Using SCAN in GPAW 26.7.0, we obtained the Fermi velocity and density of states near the Fermi level of 13 elemental crystals. The table shows them. The structures come from an earlier relaxation with PBEsol.

<table>
<tr><th>crystal</th><th>structure</th><th>mean Fermi velocity (×10⁵ m/s)</th><th>DOS within 0.2 eV of the Fermi level (states/eV per atom)</th></tr>
<tr><td>Zn</td><td>hcp</td><td>14.9</td><td>0.169</td></tr>
<tr><td>In</td><td>Cmce</td><td>7.8</td><td>0.212</td></tr>
<tr><td>Au</td><td>fcc</td><td>14.1</td><td>0.271</td></tr>
<tr><td>Cu</td><td>hcp</td><td>10.1</td><td>0.310</td></tr>
<tr><td>In</td><td>fcc</td><td>15.9</td><td>0.399</td></tr>
<tr><td>In</td><td>bcc</td><td>15.7</td><td>0.448</td></tr>
<tr><td>In</td><td>hcp</td><td>14.4</td><td>0.449</td></tr>
<tr><td>Li</td><td>fcc</td><td>8.5</td><td>0.465</td></tr>
<tr><td>Mo</td><td>bcc</td><td>8.7</td><td>0.544</td></tr>
<tr><td>Ni</td><td>fcc</td><td>3.8</td><td>1.123</td></tr>
<tr><td>Ca</td><td>fcc</td><td>4.1</td><td>1.146</td></tr>
<tr><td>Ti</td><td>fcc</td><td>3.6</td><td>1.534</td></tr>
<tr><td>Sc</td><td>bcc</td><td>2.4</td><td>2.207</td></tr>
</table>

Crystals with a higher density of states near the Fermi level tend to have a lower Fermi velocity. Compare In (hcp) with In (Cmce). The density of states near the Fermi level of In (hcp) is higher, at 0.449 states/eV per atom against 0.212 states/eV per atom. But its Fermi velocity is higher, at 14.4 ×10⁵ m/s against 7.8 ×10⁵ m/s. Another exception involves In (bcc) and Au. In (bcc) has the higher density of states near the Fermi level, with 0.448 states/eV per atom compared with 0.271 states/eV per atom for Au. Even so, its Fermi velocity of 15.7 ×10⁵ m/s is higher than the 14.1 ×10⁵ m/s of Au. The density of states near the Fermi level is highest for Sc, at 2.207 states/eV per atom, and lowest for Zn, at 0.169 states/eV per atom.